We start from a table of 12 point defects in crystals that contain chromium. For each one it gives the distance to the site's neighbours, density of states near the Fermi level and change in volume per atom, as calculated with PBEsol in GPAW.

| crystal | crystal structure | defect | mean distance to neighbours (Å) | DOS within 0.4 eV of the Fermi level (states/eV per atom) | change in volume (%) |
|---|---|---|---|---|---|
| HfCrFe2 | P4/mmm | 25% Zr | 2.7931 | 1.2 | 0.2 |
| Cr3Ga | Pm-3n | 25% Hg | 2.6463 | 0.8 | 3.6 |
| CrAlMo | I4mm | 11.1% Si | 2.7884 | 0.8 | -0.9 |
| Cr2Al | I4/mmm | 20% Si | 2.6771 | 0.8 | -1.9 |
| Cr3Si | Pm-3n | 25% Zn | 2.5201 | 0.7 | 0.8 |
| Cr | bcc | 6.25% Ti | 2.4857 | 0.6 | 1.9 |
| Cr3MoB4 | Amm2 | 11.1% W | 2.2790 | 0.6 | 2.2 |
| Cr2Se3 | R-3 | 25% Co | 2.4218 | 0.6 | -7.6 |
| ScCrC2 | P6_3/mmc | O-doped, cell of 32 atoms | 2.0688 | 0.5 | -0.4 |
| TiCrB4 | P6/mmm | 6.25% C | 1.6816 | 0.5 | -0.4 |
| Cr2NiO4 | spinel | Au-doped, cell of 28 atoms | 2.1486 | 0.5 | 3.5 |
| CrB4 | Immm | 25% V | 2.1742 | 0.2 | 1.5 |

The largest change in volume per atom in the table is that of Cr3Ga with 25% Hg, at 3.6 %. At the other end stands Cr2Se3 with 25% Co, with -7.6 %. For this set, the density of states near the Fermi level and the change in volume per atom appear to be unrelated.